We calculated the elastic constant C13 and maximum zone-centre phonon frequency without LO shift of 13 crystals of space group R3m that contain oxygen with MACE-MPA-0 in MACE 0.3.16, and the results are listed below.

| crystal | C13 (GPa) | max. phonon at Γ, no LO shift (cm⁻¹) |
|---|---|---|
| TaNb3CO3 | 187.25 | 588 |
| Sc3PO7 | 94.42 | 976 |
| MgAlGa3CdO8 | 92.46 | 720 |
| Mg3Zn4O7 | 76.41 | 573 |
| CoAgSO | 74.03 | 318 |
| MgZnO2 | 73.93 | 516 |
| Ga2CO | 71.33 | 572 |
| MgHfO3 | 64.80 | 651 |
| LiAgO | 55.54 | 520 |
| NaAgO | 45.26 | 326 |
| BaMgSO | 32.31 | 333 |
| KAgO | 27.72 | 303 |
| LiFeO2 | 8.45 | 512 |

The maximum zone-centre phonon frequency without LO shift ranges from 303 cm⁻¹ for KAgO up to 976 cm⁻¹ for Sc3PO7. If you sort the crystals by maximum zone-centre phonon frequency without LO shift, the elastic constant C13 generally climbs along with it, if not at every single step.

LiAgO goes against this: its maximum zone-centre phonon frequency without LO shift is higher than that of CoAgSO (520 cm⁻¹ against 318 cm⁻¹), yet its elastic constant C13 is lower (55.54 GPa against 74.03 GPa). Taking the 4 crystals that contain silver on their own, their maximum zone-centre phonon frequency without LO shift averages 367 cm⁻¹. For the remaining crystals the mean is 605 cm⁻¹.